### Films that contain arsenic: surface energy and mean nearest-neighbour distance

Here are 19 films that contain arsenic, and for each one we've got the surface energy and mean nearest-neighbour distance, computed with PET-OMat-S using UPET.

| crystal | crystal structure | film | surface energy (J/m²) | mean nearest-neighbour distance (Å) |
|---|---|---|---|---|
| NaBeAs(11-20) | P6_3/mmc | 3.8 Å | 0.69 | 2.32 |
| Ga2AsP(11-20) | R3m | 4.0 Å | 0.49 | 2.35 |
| Al3AsP2(010) | Imm2 | 17.8 Å | 0.89 | 2.38 |
| Sr2LaTaAs4(100) | C2/m | 7.1 Å | 0.95 | 2.79 |
| CaFe2As2(101) | I4/mmm | 11.0 Å | 1.05 | 2.46 |
| NaCuAs(11-20) | P6_3/mmc | 6.1 Å | 0.71 | 2.53 |
| Ga2SbAs(11-20) | R3m | 6.4 Å | 0.47 | 2.53 |
| AlGa2In2As5(010) | Cm | 8.2 Å | 0.51 | 2.51 |
| GaInAsP(010) | Cm | 6.2 Å | 0.58 | 2.45 |
| Al3Ga2As3P2(100) | Imm2 | 4.0 Å | 0.57 | 2.36 |
| AlGa2Sb2As(11-20) | P3m1 | 8.6 Å | 0.46 | 2.58 |
| In5As2P3(100) | I-4m2 | 8.6 Å | 0.51 | 2.59 |
| Mo5As4(110) | I4/m | 20.5 Å | 0.84 | 2.53 |
| Mg2As2O7(110) | C2/m | 15.3 Å | 0.48 | 1.77 |
| In2SbAs(11-20) | P3m1 | 6.8 Å | 0.34 | 2.71 |
| NaFeAs(100) | P4/nmm | 7.7 Å | 0.67 | 2.51 |
| GaBAs2(11-20) | R3m | 3.7 Å | 0.36 | 2.11 |
| Al5As3P2(100) | Imm2 | 7.9 Å | 0.76 | 2.38 |
| LiZnFe2As2(110) | Pmma | 5.8 Å | 1.01 | 2.42 |

There's no obvious trend connecting surface energy with mean nearest-neighbour distance in these data. The 3 crystals that contain iron have a mean surface energy of 0.91 J/m², the rest 0.60 J/m². The highest surface energy in the table belongs to CaFe2As2(101), at 1.05 J/m², and the lowest to In2SbAs(11-20), at 0.34 J/m².